In the table that follows, 15 films with (100) faces that contain oxygen are listed together with their work function and density of states near the Fermi level. These values were not measured but calculated, with PBE in SIESTA. The crystal structures had been relaxed beforehand with PBEsol.

```
crystal          crystal structure                     film  work function (eV)  DOS within 0.2 eV of the Fermi level (states/eV per atom)
MoO2(100)                   rutile                    4.6 Å                4.21                                                      0.722
IrO2(100)                   rutile                    9.0 Å                6.17                                                      0.708
TaWO4(100)                    Cmmm                    7.0 Å                4.84                                                      0.673
CaRuO3(100)                   Pnma                    5.5 Å                4.39                                                      0.669
TiRuO4(100)                   Cmmm                   12.9 Å                5.65                                                      0.667
Co3Pd2PtO6(100)               C2/m                    9.8 Å                4.64                                                      0.521
NbVO4(100)                   I-4m2                    7.7 Å                4.37                                                      0.489
Ag2GeO3(100)                  Pmmn                    4.6 Å                5.20                                                      0.471
MgCuO2(100)                 Pmn2_1                    5.0 Å                4.75                                                      0.460
VO2(100)                    rutile                   11.3 Å                5.63                                                      0.428
TaVO4(100)                    Cmmm                   13.1 Å                4.23                                                      0.406
CrO2(100)                 P4_2/mnm                    8.8 Å                5.89                                                      0.360
TiVO4(100)                   I-4m2                    7.5 Å                4.56                                                      0.354
Ca2CuCl2O2(100)             I4/mmm                    9.6 Å                4.45                                                      0.219
Si5Se2O8(100)                    –  10 Å, Se at the surface                3.56                                                      0.070
```

Among the crystals of the table, MoO2(100) had the highest density of states near the Fermi level, at 0.722 states/eV per atom, and Si5Se2O8(100) the lowest, at 0.070 states/eV per atom. The values of the density of states near the Fermi level were scattered without a clear pattern when set against the work function.